The table lists 8 films with (100) faces that contain oxygen with their surface energy, minimum direct gap and ionisation energy, calculated with PBEsol in Quantum ESPRESSO.

```
crystal          crystal structure    film  surface energy (J/m²)  minimum direct gap (eV)  ionisation energy (eV)
Al3Cu2AgO6(100)               C2/m   6.5 Å                   2.87                     0.29                     5.6
LiGaO2(100)                 Pna2_1   8.1 Å                   1.35                     2.04                     5.8
TiO2(100)                     Pbcn   9.1 Å                   1.30                     2.44                     7.8
Sr2MgWO6(100)                 I4/m   5.6 Å                   1.14                     2.78                     5.0
GeO2(100)                 P4_2/mnm  11.1 Å                   1.06                     2.01                     8.4
ScInO3(100)                   C2/m   5.7 Å                   0.99                     2.06                     6.2
HfSiO4(100)                 P4/nbm  10.1 Å                   0.94                     4.08                     7.5
ZrTiO4(100)                   C2/m  18.2 Å                   0.88                     3.14                     7.4
```

Crystals with a higher surface energy mostly have a smaller minimum direct gap. The tendency does not hold for TiO2(100) and GeO2(100). Although TiO2(100) has the higher surface energy, 1.30 J/m² compared with 1.06 J/m², its minimum direct gap of 2.44 eV is larger than the 2.01 eV of GeO2(100). A second case of this kind involves Sr2MgWO6(100) and ScInO3(100). Here Sr2MgWO6(100) has the higher surface energy (1.14 J/m² versus 0.99 J/m²), and still the minimum direct gap of Sr2MgWO6(100), 2.78 eV, is larger than that of ScInO3(100), 2.06 eV.